**Crystals that contain cadmium and their band gaps**

The table below holds 16 crystals that contain cadmium. Its columns give the band gaps. The values come from calculations with PBE0 in the unnamed plane-wave code. Structure relaxation was done separately, with PBE. Unlike the other columns, the mean atomic mass is not computed. It is taken from the formula.

<table>
<tr><th>crystal</th><th>structure</th><th>band gap (eV)</th><th>mean atomic mass (u)</th></tr>
<tr><td>Nb2ZnCdO7</td><td>C2</td><td>5.553</td><td>43</td></tr>
<tr><td>NbVZnCdO7</td><td>P1</td><td>5.127</td><td>39</td></tr>
<tr><td>CdSi2SnO7</td><td>C2</td><td>5.091</td><td>36</td></tr>
<tr><td>V2ZnCdO7</td><td>C2</td><td>4.713</td><td>36</td></tr>
<tr><td>V2Cd2O7</td><td>C2/m</td><td>4.674</td><td>40</td></tr>
<tr><td>Mg2CdO3</td><td>P-3m1</td><td>4.130</td><td>35</td></tr>
<tr><td>ScInCdO4</td><td>R3m</td><td>3.264</td><td>48</td></tr>
<tr><td>AlInCdO4</td><td>R3m</td><td>3.061</td><td>45</td></tr>
<tr><td>CdS</td><td>P6_3mc</td><td>2.709</td><td>72</td></tr>
<tr><td>Zn3Cd2PbSe6</td><td>Cm</td><td>2.700</td><td>92</td></tr>
<tr><td>Zn3CdHgPbSe6</td><td>Cm</td><td>2.414</td><td>99</td></tr>
<tr><td>Zn2Cd2Te3Se</td><td>R3m</td><td>1.907</td><td>102</td></tr>
<tr><td>ZnCd3O4</td><td>C2/m</td><td>1.687</td><td>58</td></tr>
<tr><td>Cd3Hg2SeS4</td><td>R3m</td><td>1.539</td><td>95</td></tr>
<tr><td>CdTe</td><td>P3_221</td><td>1.393</td><td>120</td></tr>
<tr><td>CdHg5S6</td><td>Pm</td><td>1.205</td><td>109</td></tr>
</table>

Crystals with a larger band gap mostly have a lower mean atomic mass. This is a tendency, not a strict rule. Compare Nb2ZnCdO7 with Mg2CdO3. The band gap of Nb2ZnCdO7 is larger, 5.553 eV against 4.130 eV. But the mean atomic mass of Nb2ZnCdO7 is higher, 43 u against 35 u.